**Volume per atom and density of crystals that contain germanium**

The table below lists the volume per atom and density of 12 crystals that contain germanium, calculated with GFN1-xTB in tblite. Unlike the other columns, the mean atomic mass is not calculated but simply read off from the formula.

```
crystal	volume per atom (Å³)	density (g/cm³)	mean atomic mass (u)
SiGe2Sn (Fmm2)	26.7	4.5	73
Si2Ge3Sn3 (P3m1)	26.6	4.9	79
Ge4Sn (Imm2)	25.7	5.3	82
Si4GeSn3 (Fmm2)	25.6	4.4	68
Ge5Sn (Cm)	25.4	5.2	80
SiGe3 (Cmcm)	23.7	4.3	61
SiGe (Pmna)	23.1	3.6	50
Si3Ge4Sn2C (P3m1)	22.3	4.7	62
Si2Ge3C5 (Cm)	12.1	4.6	33
Si9Ge3N16 (P1)	11.8	3.5	25
Si8GeSnC10 (Pm)	11.6	3.9	27
TiSi4GeN8 (F-43m)	9.3	4.4	25
```

In the table, SiGe2Sn has the largest volume per atom and TiSi4GeN8 the smallest, with values of 26.7 Å³ and 9.3 Å³ respectively. The table suggests that the mean atomic mass generally follows the volume per atom: crystals whose volume per atom is larger mostly have a mean atomic mass that is higher too. Looking closely, SiGe2Sn and Ge4Sn do not fit the pattern. The volume per atom is 26.7 Å³ for SiGe2Sn and 25.7 Å³ for Ge4Sn, while the mean atomic mass is 73 u for SiGe2Sn and 82 u for Ge4Sn, so the mean atomic mass of SiGe2Sn is lower. Among the crystals, 7 contain tin. Their volume per atom averages 23.4 Å³, and that of the others averages 16.0 Å³.

Calculations of this kind do not tell us whether all of these crystals can actually be made, and some of them exist only on paper.